Crystals of space group P-6m2 that contain tin compared by bulk modulus and elastic constant C13

Below are the bulk modulus and elastic constant C13 of 14 crystals of space group P-6m2 that contain tin, all calculated in UPET 0.3.1 at the PET-OMAD-S level.

```
crystal,bulk modulus (GPa),C13 (GPa)
GaIr2Sn,165,149
CdPt2Sn,125,94
Pt2SnBi,121,86
Ti4ZnSnN2,140,84
Ti6ZnSn,117,71
Au2SnBi,84,69
Cd3Sn3B2C2,87,54
La2Cu2SnPb,66,46
Zr4AlSn,105,45
Ge2SnC,88,36
Sn2SbCl,39,36
SiSn,57,28
Li2AgAuSn2,63,26
KSn2AsBr2,31,25
```

Broadly, elastic constant C13 and bulk modulus rise together, so a higher elastic constant C13 usually means a higher bulk modulus. Au2SnBi goes against this: its elastic constant C13 is higher than that of Zr4AlSn (69 GPa against 45 GPa), yet its bulk modulus is lower (84 GPa against 105 GPa). The elastic constant C13 ranges from 25 GPa for KSn2AsBr2 to 149 GPa for GaIr2Sn.